Calculated volume per atom and minimum optical phonon frequency for crystals that contain boron

The table below lists the volume per atom and minimum optical phonon frequency of 13 crystals that contain boron, which I calculated with SevenNet-0 in SevenNet.

| crystal | volume per atom (Å³) | min. optical phonon at Γ (cm⁻¹) |
|---|---|---|
| Nb4BCS2 (P-3m1) | 14.091 | −33.5 |
| Co3NiB2 (Fmm2) | 8.685 | −198.8 |
| ScBSb2 (Amm2) | 21.535 | −300.7 |
| ZrHfNi6B (P4mm) | 12.461 | 75.0 |
| InCu2BO4 (I-4) | 11.133 | −67.2 |
| MnFe2Ni3B6 (Amm2) | 8.104 | 104.0 |
| La3Fe4Ir4B6 (Fmm2) | 13.430 | 64.6 |
| Au6Si2B (P-62m) | 17.465 | −64.7 |
| TiMoB3 (Cmcm) | 9.459 | 70.3 |
| CaPt6B2 (P6/mmm) | 16.833 | 60.5 |
| Cd3BN3 (P4/mmm) | 13.944 | 50.5 |
| Al2In3BN6 (Cm) | 12.356 | −393.6 |
| SrPt6B2 (P6/mmm) | 17.286 | 66.6 |

Across these crystals, knowing the volume per atom told little about the minimum optical phonon frequency. The minimum optical phonon frequency ranged from −393.6 cm⁻¹ for Al2In3BN6 up to 104.0 cm⁻¹ for MnFe2Ni3B6.

Negative entries in the phonon frequency table were imaginary frequencies. Where they appeared, the structure was not stable in the form that was computed.